A computational survey of mean nearest-neighbour distance and work function in films with (110) faces

The table lists the mean nearest-neighbour distance and work function of 10 films with (110) faces, calculated at the PBEsol level with VASP.

```
crystal             crystal structure                     film  mean nearest-neighbour distance (Å)  work function (eV)
Ra(110)                             –  11 Å, Ra at the surface                                 4.35               2.378
LuAu(110)                   CsCl type                    9.8 Å                                 2.91               3.605
Li2MgTl(110)                  Heusler                    7.1 Å                                 2.83               3.669
WSiGe(110)                     P4/mmm                    6.9 Å                                 2.54               4.420
ZrHfSi4(110)                        –   7 Å, Hf at the surface                                 2.51               3.300
ZrTiSi2(110)                   Pmn2_1                    9.7 Å                                 2.50               4.181
Al3Co5Pt2(110)                      –  10 Å, Pt at the surface                                 2.45               5.424
VFe(110)                    CsCl type                   16.1 Å                                 2.41               4.557
CoNiSe4(110)                     P2/m                    8.7 Å                                 2.33               4.872
ZnBeFe2Ni2Si2(110)                  –   8 Å, Zn at the surface                                 2.30               4.850
```

The mean nearest-neighbour distance generally runs counter to the work function, being smaller in crystals whose work function is larger. One departure from the trend concerns Li2MgTl(110) and ZrHfSi4(110): the work function of Li2MgTl(110) is larger (3.669 eV versus 3.300 eV), yet its mean nearest-neighbour distance (2.83 Å) is larger than that of ZrHfSi4(110) (2.51 Å).